Computed elastic constant C44, elastic constant C12 and Poisson's ratio of selected crystals of two elements

Calculations with SevenNet-0 in SevenNet supplied the elastic constant C44, elastic constant C12 and Poisson's ratio shown below for 8 crystals of two elements.

| crystal | C44 (GPa) | C12 (GPa) | Poisson's ratio |
|---|---|---|---|
| Ag3W (Cu3Au type) | 42 | 101 | 0.3700 |
| WSi2 (I4/mmm) | 59 | 163 | 0.3646 |
| MoB3 (R-3m) | 104 | 233 | 0.3234 |
| SiC (P3m1) | 107 | 138 | 0.2535 |
| Si5Ge3 (P-43m) | 40 | 58 | 0.3013 |
| Nb7Cu6 (R-3m) | 38 | 143 | 0.3877 |
| WN (wurtzite) | 8 | 226 | 0.4333 |
| IrO2 (Pa-3) | 101 | 216 | 0.3430 |

The elastic constant C44 and the Poisson's ratio broadly move in opposite directions: where the former is higher, the latter is usually lower. The tendency does not hold for WSi2 and Si5Ge3. With an elastic constant C44 of 59 GPa, WSi2 exceeds Si5Ge3 (40 GPa), while its Poisson's ratio of 0.3646 is higher than the 0.3013 of Si5Ge3. The elastic constant C44 ranges from 8 GPa for WN to 107 GPa for SiC. Among the entries, 3 crystals contain tungsten. Their mean elastic constant C44 is 36 GPa, while that of the others is 78 GPa.